### Results for point defects in crystals that contain nitrogen: distance to the site's neighbours and change in volume per atom

The table lists the distance to the site's neighbours and change in volume per atom of 10 point defects in crystals that contain nitrogen, calculated with MACE-MPA-0 in MACE.

```
crystal     crystal structure                      defect  mean distance to neighbours (Å)  change in volume (%)
Zr4TiN5                  R-3m                     6.67% S                            2.514                   3.0
TiTaNbN3                P-6m2                    16.7% Bi                            2.377                   4.2
YSc4N5                   R-3m                     6.67% C                            2.318                   1.1
Al2Ga4P3N3               P3m1  Cd-doped, cell of 36 atoms                            2.278                   0.7
ZrN                 NiAs type                      25% Hf                            2.273                  -1.3
InN                  wurtzite  Mg-doped, cell of 36 atoms                            2.145                  -0.9
GaN                  wurtzite  Pt-doped, cell of 36 atoms                            2.095                   1.0
Na3BN2                 P2_1/c  Hg-doped, cell of 24 atoms                            2.037                  10.9
AlN                  wurtzite                     12.5% O                            2.004                   2.0
Si5GeN8                    Cc   O-doped, cell of 28 atoms                            1.841                   0.4
```

Hg-doped Na3BN2 marks the upper end of the change in volume per atom range with 10.9 %, and ZrN with 25% Hf the lower end with -1.3 %. There is no clear relation between change in volume per atom and distance to the site's neighbours in this table.